Computed surface energy, band gap, electron affinity and ionisation energy of films with (110) faces

We calculated surface energy, band gap, electron affinity and ionisation energy for 12 films with (110) faces. The method was PBE and the program was VASP. The results are collected in the table below.

\begin{tabular}{lrrrrrr}
\hline
crystal & crystal structure & film & surface energy (J/m²) & band gap (eV) & electron affinity (eV) & ionisation energy (eV) \\
\hline
SiO2(110) & I-4 & 12.5 Å & 1.6 & 3.711 & 4.396 & 8.11 \\
BiVO4(110) & I4\_1/amd & 7.8 Å & 0.5 & 2.191 & 5.291 & 7.48 \\
BN(110) & zinc blende & 7.7 Å & 2.8 & 2.439 & 4.135 & 6.57 \\
CdS(110) & zinc blende & 16.5 Å & 0.3 & 1.372 & 4.626 & 6.00 \\
RbNaICl(110) & P4mm & 12.9 Å & 0.1 & 3.852 & 1.881 & 5.73 \\
CdSe(110) & zinc blende & 11.0 Å & 0.3 & 1.202 & 4.484 & 5.69 \\
HgSe(110) & zinc blende & 4.4 Å & 0.1 & 1.117 & 4.296 & 5.41 \\
AlAs(110) & zinc blende & 16.2 Å & 0.7 & 1.026 & 4.291 & 5.32 \\
Na2Se(110) & antifluorite & 4.8 Å & 0.3 & 2.085 & 2.283 & 4.37 \\
SnPb2S3(110) & I4/mmm & 8.9 Å & 0.2 & 0.745 & 3.514 & 4.26 \\
K3GaP2(110) & C2/c & 7.3 Å & 0.2 & 1.176 & 2.327 & 3.50 \\
BaO(110) & rock salt & 9.9 Å & 0.8 & 1.325 & 1.302 & 2.63 \\
\hline
\end{tabular}

Sorting the rows by electron affinity reveals a pattern. Crystals whose electron affinity is larger tend to have an ionisation energy that is higher, though not in every case. The tendency does not hold everywhere. Take CdSe(110) and BN(110). The electron affinity of CdSe(110) is 4.484 eV and that of BN(110) is 4.135 eV, so CdSe(110) has the larger electron affinity. Even so, the ionisation energy of CdSe(110) is lower than that of BN(110), 5.69 eV compared with 6.57 eV. SiO2(110) has the highest ionisation energy in the table, 8.11 eV. At the other end, BaO(110) has the lowest ionisation energy, 2.63 eV.